# Crystals of four elements: minimum direct gaps

This table holds minimum direct gaps for 9 crystals of four elements. The values come from mBJ calculations in VASP 6.6.1. The structures were relaxed beforehand with PBE. No calculation enters the mean atomic mass, which follows from the formula.

```
crystal,structure,minimum direct gap (eV),mean atomic mass (u)
ZrHf2GeO8,Cm,4.446,54.1
SrSn2PbO6,P4/mmm,3.552,62.8
Sr2TiSnO6,P4/mmm,3.288,43.8
Hf2SiPbO8,I-4m2,3.180,60.0
Ta2AgHO6,R3,2.862,56.7
Al2GaInS6,R3,2.542,43.1
TaGaSn2O6,P4/mmm,2.320,58.4
Ag6WSiO8,R3,1.831,61.7
Y2Sc2InN5,I4/mmm,1.306,45.3
```

The minimum direct gap is largest for ZrHf2GeO8 (4.446 eV) and smallest for Y2Sc2InN5 (1.306 eV). Knowing the minimum direct gap of a crystal in this table says little about its mean atomic mass.